Here are the density and elastic constant C33 I calculated for 9 crystals that contain antimony, using GFN1-xTB as implemented in tblite 0.8.0.

| crystal | structure | density (g/cm³) | C33 (GPa) |
|---|---|---|---|
| AlGa3SbAs3 | P3m1 | 4.93 | 122.6 |
| B5SbAs2P2 | R3m | 4.84 | 343.2 |
| In5SbP4 | I-4 | 4.90 | 82.9 |
| Ga5InSbAs5 | P3m1 | 5.31 | 122.7 |
| Ga7SbAs6 | I-4m2 | 5.07 | 82.5 |
| Ga4SbAs2P | R3m | 4.87 | 114.5 |
| Al4SbAsP2 | I-42m | 3.43 | 94.5 |
| Ga4SbAsP2 | P-42m | 4.58 | 91.3 |
| Ga5SbAs6 | P31m | 5.10 | 71.5 |

I looked for a link between the elastic constant C33 and the density, but within this table there is none that stands out. The 6 crystals that contain gallium have a mean density of 4.98 g/cm³, while the others average 4.39 g/cm³.

Keep in mind that these calculations say nothing about whether every one of these crystals can be made, and some are known only on paper.